### Calculated Young's modulus, mean nearest-neighbour distance and maximum zone-centre phonon frequency without LO shift of crystals that contain potassium

Given: the Young's modulus, mean nearest-neighbour distance and maximum zone-centre phonon frequency without LO shift of 11 crystals that contain potassium, as calculated with PET-OMat-S in UPET.

```
crystal    structure  Young's modulus (GPa)  mean nearest-neighbour distance (Å)  max. phonon at Γ, no LO shift (cm⁻¹)
K2InAuI6      P4/mmm                     17                               3.1432                                133.03
K5Cd2As3      I4/mmm                     30                               3.2162                                155.23
KBaAl2Au2         Cm                     36                               2.8408                                250.20
KSrAl2Au2         Cm                     48                               2.8149                                252.69
RbKHo2S4        C2/m                     68                               2.8809                                267.82
CsKCr4As4       C2/m                     64                               2.6263                                337.60
KScFe2O4      P4/mmm                     83                               2.1438                                616.37
K3TaBi2O9     P4/mmm                    190                               2.2392                                672.13
K2ZrMoO6      P4/mmm                    227                               2.1496                                727.38
KHf2FeO6        Amm2                    142                               2.0767                                804.38
KHgCO3F        P-6m2                     44                               1.8138                               1360.89
```

As a tendency, the Young's modulus is higher where the maximum zone-centre phonon frequency without LO shift is higher. The tendency does not hold for KHgCO3F against KScFe2O4. With a maximum zone-centre phonon frequency without LO shift of 1360.89 cm⁻¹ against 616.37 cm⁻¹, KHgCO3F still has a Young's modulus of 44 GPa, which is lower than the 83 GPa of KScFe2O4. The highest Young's modulus belongs to K2ZrMoO6, at 227 GPa, and the lowest Young's modulus to K2InAuI6, at 17 GPa. The 5 crystals that contain oxygen have a mean Young's modulus of 137 GPa, the others one of 44 GPa.